The ionisation energy and electron affinity of 7 films that contain selenium were computed at the AM05 level with SIESTA 5.4.2. The table below collects the results. The crystal structures had been relaxed with r2SCAN before these calculations.

```
crystal,crystal structure,film,ionisation energy (eV),electron affinity (eV)
Pb3TeSe2(010),C2/c,19.8 Å,4.5,4.1
RuSe2(001),Pa-3,6.0 Å,4.7,4.1
In2CuAsSe2(100),I-4m2,4.2 Å,4.7,4.1
RhPSe(001),P2_13,11.6 Å,4.9,4.7
MnZn4Se5(11-20),R3m,4.1 Å,5.3,4.0
Cd5SeS4(11-20),R3m,6.2 Å,5.7,3.7
Zn2Cd3Se2S3(11-20),R3m,8.1 Å,5.9,3.9
```

Crystals with a higher ionisation energy mostly had a smaller electron affinity. Against this tendency, the electron affinity of RhPSe(001) (4.7 eV) was larger than that of Pb3TeSe2(010) (4.1 eV), even though its ionisation energy was higher (4.9 eV against 4.5 eV).